## Tabulated maximum gap near the Fermi level, change in volume per atom and distance to the site's neighbours for point defects in crystals that contain gallium

The following table gives the calculated maximum gap near the Fermi level, change in volume per atom and distance to the site's neighbours of 17 point defects in crystals that contain gallium. The calculations were carried out with PBEsol in GPAW 26.7.0.

| crystal | crystal structure | defect | max. gap near the Fermi level (eV) | change in volume (%) | mean distance to neighbours (Å) |
|---|---|---|---|---|---|
| LiGa2AgTe4 | I-4 | K-doped, cell of 32 atoms | 1.063 | 3.676 | 3.1311 |
| Ga2CdSe4 | I-4 | Hg-doped, cell of 35 atoms | 1.198 | 0.017 | 2.6477 |
| Al5GaAs6 | Pmm2 | Sn-doped, cell of 24 atoms | 0.456 | 2.167 | 2.6075 |
| LiGaSe2 | I-42d | Mg-doped, cell of 32 atoms | 1.879 | 2.205 | 2.5786 |
| ScAl2Ga3As6 | P31m | Mg-doped, cell of 36 atoms | 0.784 | 0.757 | 2.5751 |
| GaAlAs2 | Cm | Se-doped, cell of 32 atoms | 0.937 | 0.709 | 2.5542 |
| AlGa2As3 | Imm2 | Se-doped, −1% biaxial strain in the (001) plane, cell of 30 atoms | 0.793 | 0.788 | 2.5475 |
| Ga2Se3 | Cc | 25% Ge | 0.410 | 3.376 | 2.5243 |
| LiGaSeS | Pmn2_1 | 12.5% As | 0.252 | -0.065 | 2.4775 |
| Ga5InAs6 | Pmm2 | Al-doped, cell of 24 atoms | 0.230 | -0.011 | 2.4746 |
| GaAs | wurtzite | Al-doped, cell of 36 atoms | 0.461 | 0.024 | 2.4585 |
| AlGaSbAs | R3m | Si-doped, cell of 28 atoms | 0.447 | -0.305 | 2.4380 |
| AlGa5As6 | Pm | Si-doped, cell of 24 atoms | 0.365 | 0.546 | 2.4210 |
| Ga2InAs3 | Pmm2 | Be-doped, cell of 24 atoms | 0.250 | -2.875 | 2.2861 |
| Ga4InAs5 | I-4 | 8.33% Be | 0.425 | -2.086 | 2.2717 |
| Al3Ga2InAs6 | P3m1 | 16.7% C | 0.604 | -8.390 | 2.2364 |
| Ga3AlAs4 | P-43m | B-doped, cell of 32 atoms | 0.773 | -3.043 | 2.1437 |

Of all entries, the distance to the site's neighbours of K-doped LiGa2AgTe4 is the largest, with 3.1311 Å. The distance to the site's neighbours of B-doped Ga3AlAs4 is the smallest, with 2.1437 Å. The distance to the site's neighbours and the change in volume per atom are broadly related in the same sense, a larger distance to the site's neighbours usually going with a larger change in volume per atom.

The tendency does not hold for Hg-doped Ga2CdSe4 and Ga2Se3 with 25% Ge. Here Hg-doped Ga2CdSe4 has the larger distance to the site's neighbours (2.6477 Å, against 2.5243 Å for Ga2Se3 with 25% Ge), but its change in volume per atom, 0.017 %, is smaller than the 3.376 % found for Ga2Se3 with 25% Ge. Of the crystals listed, 3 contain lithium. Their mean distance to the site's neighbours is 2.7291 Å, against 2.4419 Å for the others.